# Debye temperature and longitudinal speed of sound for a set of crystals of space group Cmcm

The table below lists the Debye temperature and longitudinal speed of sound of 15 crystals of space group Cmcm, calculated with r2SCAN in the unnamed code. The column for mean atomic mass needs no calculation, since it follows from the chemical formula.

```
crystal   mean atomic mass (u)  elastic Debye temperature (K)  longitudinal speed of sound (km/s)
Hf3AlN                  115.29                            395                               5.156
Zr3Te2Se                101.31                            332                               4.957
Zr2HfAlN                 80.39                            456                               6.036
ZrTiGe                   70.57                            413                               5.892
Zr3AlN                   62.93                            513                               6.795
WO3                      57.96                            438                               6.037
ZrSi2                    49.13                            580                               7.332
Li2In                    42.90                            293                               3.922
YSc2N3                   36.81                            775                               8.915
MoO3                     35.99                            472                               6.362
NiB                      34.75                            684                               7.762
MgGe2O5                  31.20                            620                               7.783
TiAl2O5                  22.73                            813                               9.596
NaMgF3                   20.86                            520                               6.221
Al2SiO5                  20.26                            938                              10.568
```

- The longitudinal speed of sound ranges from 3.922 km/s for Li2In to 10.568 km/s for Al2SiO5.
- Taken as a whole, the table shows a tendency for the longitudinal speed of sound to be higher in crystals whose Debye temperature is higher.
- For Zr2HfAlN (Debye temperature 456 K, longitudinal speed of sound 6.036 km/s) and WO3 (Debye temperature 438 K, longitudinal speed of sound 6.037 km/s), the tendency fails: the higher Debye temperature belongs to Zr2HfAlN, yet its longitudinal speed of sound is lower.
- For the 5 crystals in the table that contain oxygen, the mean longitudinal speed of sound comes to 8.069 km/s. The remaining crystals have a mean of 6.299 km/s.